Calculated substitution energy, distance to the site's neighbours, change in volume per atom and maximum gap near the Fermi level of point defects in crystals that contain germanium

For 7 point defects in crystals that contain germanium we calculated the substitution energy, distance to the site's neighbours, change in volume per atom and maximum gap near the Fermi level with PBEsol in GPAW, and the results are in the table below.

```
crystal,crystal structure,defect,substitution energy (eV),mean distance to neighbours (Å),change in volume (%),max. gap near the Fermi level (eV)
Ge4SnTe4Se,Cm,"Bi-doped, cell of 30 atoms",0.925,2.933,-0.68,0.223
GeTe,R3m,"Sb-doped, +1% biaxial strain in the (0001) plane, cell of 32 atoms",0.660,2.895,-1.17,0.252
Si2Ge,P3m1,"Ga-doped, cell of 24 atoms",0.403,2.427,0.61,0.275
Ge2TeSe,R3m,"I-doped, cell of 32 atoms",0.388,3.081,0.54,0.284
Si2Ge3,R3m,"Sn-doped, cell of 30 atoms",0.360,2.553,1.56,0.339
SiGe,I-4m2,"Al-doped, cell of 30 atoms",0.640,2.454,0.82,0.355
Sr3Ge2As4,P2_1/c,"P-doped, cell of 36 atoms",-0.042,2.327,-0.49,0.705
```

There is a rough trend that the maximum gap near the Fermi level is smaller where the substitution energy is higher. Al-doped SiGe and I-doped Ge2TeSe go the other way. Although the substitution energy of Al-doped SiGe (0.640 eV) is higher than that of I-doped Ge2TeSe (0.388 eV), the maximum gap near the Fermi level of Al-doped SiGe (0.355 eV) is larger than that of I-doped Ge2TeSe (0.284 eV). P-doped Sr3Ge2As4 comes out with the largest maximum gap near the Fermi level, at 0.705 eV, while Bi-doped Ge4SnTe4Se has the smallest maximum gap near the Fermi level, at 0.223 eV. The defect energies refer to neutral defects, with atoms taken from or given to the pure elements.